Using CP2K and rev-vdW-DF2, we obtained the band gap, mean nearest-neighbour distance and effective electron mass of 10 crystals that contain indium, listed in the table that follows.

| crystal | structure | band gap (eV) | mean nearest-neighbour distance (Å) | electron mass (mₑ) |
|---|---|---|---|---|
| InBrO | Pmmn | 1.80 | 2.346 | 0.242 |
| Ga2InP3 | I-4m2 | 0.84 | 2.424 | 0.068 |
| Al3In2Sb5 | Imm2 | 0.34 | 2.723 | 0.032 |
| Y3Al2InN6 | P31m | 1.10 | 2.037 | 0.230 |
| Sc3Al2InN6 | P31m | 2.05 | 1.988 | 0.311 |
| Sc3InO6 | Pm | 2.58 | 2.062 | 0.532 |
| AlIn3N4 | R-3m | 0.51 | 2.258 | 0.096 |
| Sc2Al2InN5 | C2/m | 1.19 | 2.131 | 0.539 |
| InP | zinc blende | 0.32 | 2.578 | 0.027 |
| YAl2In3N6 | Cm | 0.85 | 2.006 | 0.158 |

The effective electron mass and the band gap largely go together in this set: a larger effective electron mass usually comes with a larger band gap. One exception is given by Sc2Al2InN5 and Sc3Al2InN6: the effective electron mass is larger for Sc2Al2InN5 (0.539 mₑ) than for Sc3Al2InN6 (0.311 mₑ), while the band gap is smaller for Sc2Al2InN5 (1.19 eV) than for Sc3Al2InN6 (2.05 eV). Of the crystals listed, 3 contain scandium. Their effective electron mass averages 0.461 mₑ, against 0.122 mₑ for the remaining ones.